**Calculated volume per atom and net spin moment per atom of crystals that contain lanthanum**

This section turns to 11 crystals that contain lanthanum, whose volume per atom and net spin moment per atom were computed with PBE as implemented in VASP and are listed in the table that follows. The column of mean atomic masses stands apart from the rest, as these values follow from the formula rather than from the calculations.

```
crystal              volume per atom (Å³)  mean atomic mass (u)  net moment per atom (μB)
La5Cr3P (P6_3/mcm)                   29.1                    98                     1.291
La16Al9Fe4 (Amm2)                    26.6                    93                     0.000
LaIn4Ni2 (Pnma)                      21.1                   102                     0.000
La2AlFe3Si (P2_1/c)                  20.3                    71                     0.736
LaMn4Cu (Amm2)                       16.9                    70                     0.047
LaGdO3 (P3m1)                        15.6                    69                     1.400
La2TiBiO6 (P4/mmm)                   15.1                    63                     0.059
La5Fe2Co17 (R-3m)                    15.1                    75                     1.050
LaCoCu12 (Fm-3c)                     13.9                    69                     0.000
La2FeCo17Ge8 (Fmmm)                  13.3                    68                     0.567
La2TiCo16 (R3m)                      13.3                    67                     1.083
```

Taken as a group, the 4 crystals that contain cobalt show a mean volume per atom of 13.9 Å³, compared with 20.7 Å³ for the others. Looking across the table, the volume per atom is mostly larger where the mean atomic mass is higher, even if this does not hold for every pair of crystals. La5Fe2Co17 runs against this tendency: its mean atomic mass of 75 u is higher than that of LaMn4Cu (70 u), yet its volume per atom, 15.1 Å³, is smaller than the 16.9 Å³ found for LaMn4Cu.